The table below lists mean nearest-neighbour distance and effective electron mass for 17 crystals that contain gallium, calculated with PBEsol in SIESTA.

| crystal | mean nearest-neighbour distance (Å) | electron mass (mₑ) |
|---|---|---|
| AlGaSbAs (P3m1) | 2.53 | 0.095 |
| GaIn2P3 (I-4m2) | 2.47 | 0.079 |
| AlGaIn5BP8 (Pm) | 2.34 | 0.224 |
| Ga2HgS4 (Aem2) | 2.32 | 0.182 |
| GaCuS2 (I-42d) | 2.29 | 0.146 |
| YGaIn2N4 (Pm) | 2.08 | 0.122 |
| GaAlN2 (R-3m) | 2.06 | 0.322 |
| YGa2InO6 (P-3m1) | 2.00 | 0.289 |
| InGaZnO4 (R3m) | 1.99 | 0.183 |
| ScGa2InO6 (R3) | 1.98 | 0.279 |
| GaN (zinc blende) | 1.96 | 0.161 |
| AlGaInN3 (Cm) | 1.95 | 0.165 |
| AlGa2InO6 (R3) | 1.95 | 0.246 |
| ScAlGa2O6 (R3) | 1.93 | 0.362 |
| Al2GaInO6 (Cm) | 1.84 | 0.287 |
| Li4Al3GaO8 (C2) | 1.82 | 0.459 |
| GaB2PN2 (P3m1) | 1.66 | 0.399 |

Crystals with a larger mean nearest-neighbour distance mostly have a smaller effective electron mass. GaAlN2 and AlGaInN3 do not fit this pattern. Mean nearest-neighbour distance is larger for GaAlN2 (2.06 Å against 1.95 Å), while its effective electron mass is larger (0.322 mₑ against 0.165 mₑ). AlGaIn5BP8 and GaN also break the tendency. AlGaIn5BP8 has the larger mean nearest-neighbour distance of the two, 2.34 Å against 1.96 Å, but its effective electron mass of 0.224 mₑ is larger than the 0.161 mₑ of GaN. A similar mean nearest-neighbour distance does not mean a similar effective electron mass: Al2GaInO6 and Li4Al3GaO8 have 1.84 Å and 1.82 Å, but 0.287 mₑ and 0.459 mₑ. AlGaSbAs has the largest mean nearest-neighbour distance, 2.53 Å, and GaB2PN2 the smallest, 1.66 Å.